Calculated substitution energy, change in volume per atom, density of states near the Fermi level and distance to the site's neighbours of point defects in crystals that contain osmium

This table presents the substitution energy, change in volume per atom, density of states near the Fermi level and distance to the site's neighbours of 8 point defects in crystals that contain osmium. The values were computed with PBEsol using the unnamed code.

\begin{tabular}{lrrrrrr}
\hline
crystal & crystal structure & defect & substitution energy (eV) & change in volume (\%) & DOS within 0.4 eV of the Fermi level (states/eV per atom) & mean distance to neighbours (Å) \\
\hline
ScOs2 & P6\_3/mmc & Ti-doped, cell of 36 atoms & 0.7 & -0.4 & 0.91 & 3.04 \\
ZrOs2 & P6\_3/mmc & Sc-doped, cell of 36 atoms & 0.1 & -0.1 & 0.90 & 3.07 \\
ThOs2B2 & Fddd & La-doped, cell of 30 atoms & 0.3 & 0.2 & 0.34 & 3.02 \\
LuOs3B2 & P6/mmm & Pt-doped, cell of 36 atoms & -0.8 & 0.3 & 0.53 & 2.21 \\
OsMo3 & Pm-3n & Au-doped, cell of 32 atoms & 0.7 & 0.5 & 0.96 & 2.81 \\
ThOs2Si2 & I4/mmm & Au-doped, cell of 25 atoms & 0.5 & 0.7 & 0.45 & 2.52 \\
LiOsO3 & R-3c & Na-doped, cell of 40 atoms & 0.8 & 1.5 & 0.54 & 2.12 \\
CsOs2O6 & Fd-3m & Cl-doped, cell of 36 atoms & 1.1 & 2.3 & 0.53 & 2.42 \\
\hline
\end{tabular}

Of all the entries, Sc-doped ZrOs2 shows the largest distance to the site's neighbours (3.07 Å) and Na-doped LiOsO3 the smallest (2.12 Å). As a rule, those crystals whose change in volume per atom is larger have a distance to the site's neighbours that is smaller. An exception is Au-doped ThOs2Si2 compared with Pt-doped LuOs3B2. Its change in volume per atom is larger: 0.7 % versus 0.3 %. Its distance to the site's neighbours is larger: 2.52 Å versus 2.21 Å.

The defects are neutral, and their energies refer to atoms exchanged with the pure elements.